Effective hole mass and minimum direct gap across crystals of three elements

This table holds effective hole mass and minimum direct gap for 10 crystals of three elements. The values come from r2SCAN calculations in VASP. Crystal structures come from a prior relaxation with r2SCAN+rVV10. Unlike the other columns, the mean atomic mass follows directly from the formula.

```
crystal    structure  hole mass (mₑ)  minimum direct gap (eV)  mean atomic mass (u)
In2Ge2O5       P-3m1             1.2                      0.6                  50.5
WMo3S8          Pmm2             0.7                      1.7                  60.7
MgPbS2          P3m1             0.6                      1.8                  73.9
WMo3Se8         Pmm2             0.9                      1.3                  92.0
Ge3PbSe4          Pm             0.5                      1.1                  92.6
Sc4GeTe7       P-3m1             0.4                      1.2                  95.5
AlGeTe3        P-31m             0.3                      1.5                  96.5
GeBi2Se4         R3m             0.5                      0.4                 115.2
HgPbS2          P3m1             0.7                      1.2                 118.0
Ge2Bi2Te5      P-3m1             0.1                      0.8                 133.5
```

Effective hole mass and mean atomic mass mostly move in opposite directions here. HgPbS2 runs against this: its effective hole mass is larger than that of Ge3PbSe4 (0.7 mₑ against 0.5 mₑ), but its mean atomic mass is higher (118.0 u against 92.6 u).